We calculated mean nearest-neighbour distance and density for 16 crystals of space group P3m1 that contain phosphorus. The method was SevenNet-0. The program was SevenNet 0.13.0. The results are listed below. The column of mean atomic mass comes from the chemical formula alone.

```
crystal       mean nearest-neighbour distance (Å)  mean atomic mass (u)  density (g/cm³)
In2SbP                                       2.65                    96              5.1
Ga4As3P                                      2.44                    67              4.8
In2PN                                        2.29                    69              5.4
In3As2P                                      2.62                    88              5.1
Ga3AsP2                                      2.39                    58              4.4
Al4In2Sb4AsP                                 2.61                    78              4.4
B2SbP                                        2.06                    44              4.8
Al2GaInP4                                    2.40                    45              3.4
Al5GaP6                                      2.38                    33              2.6
PdPtPI                                       2.58                   115              9.6
In2AsP                                       2.60                    84              5.0
EuZn2AsP                                     2.61                    78              6.1
In4As3P                                      2.63                    89              5.2
In3SbAsP                                     2.65                    95              5.2
Al4As3P                                      2.44                    45              3.3
ZnInNiP                                      2.41                    67              6.2
```

The density ranges from 2.6 g/cm³ for Al5GaP6 to 9.6 g/cm³ for PdPtPI. The mean atomic masses mostly follow the densities. A crystal with a higher density usually has a higher mean atomic mass. Compare ZnInNiP with In2SbP. The density of ZnInNiP, 6.2 g/cm³, is higher than the 5.1 g/cm³ of In2SbP. The mean atomic mass of ZnInNiP, 67 u, is lower than the 96 u of In2SbP. This goes against the tendency. In2SbP is less dense than ZnInNiP despite heavier atoms. The reason is volume. Each atom of In2SbP occupies 31.406 Å³, and each atom of ZnInNiP occupies 17.938 Å³. For the 4 crystals that contain aluminium, the density averages 3.4 g/cm³. For all others it averages 5.6 g/cm³. The series Al4As3P 3.3 g/cm³, Ga4As3P 4.8 g/cm³, In4As3P 5.2 g/cm³ replaces one element by the next one down its group. Each step raises the density. These calculations do not show whether each crystal can be made. Some of them exist only on paper.